Calculations with r2SCAN+SOC in the unnamed code gave the density and volume per atom listed here for 6 crystals with the rock-salt structure. Unlike the other columns, the mean atomic mass was fixed by the formula alone.

```
crystal  density (g/cm³)  volume per atom (Å³)  mean atomic mass (u)
GaN                 7.42                 9.374                  41.9
SnTe                6.32                32.344                 123.2
BaO                 5.98                21.299                  76.7
BaTe                4.99                44.047                 132.5
NaI                 3.68                33.806                  74.9
KBr                 2.75                35.937                  59.5
```

The volume per atom ranged from 9.374 Å³ for GaN to 44.047 Å³ for BaTe. Where the volume per atom was larger, the density was usually lower. SnTe and BaO went against this. SnTe had the larger volume per atom, 32.344 Å³ against 21.299 Å³, but its density, 6.32 g/cm³, was higher than the 5.98 g/cm³ of BaO. Although the volume per atom was larger for SnTe, its mean atomic mass of 123.2 u, against 76.7 u for BaO, made it the denser of the two.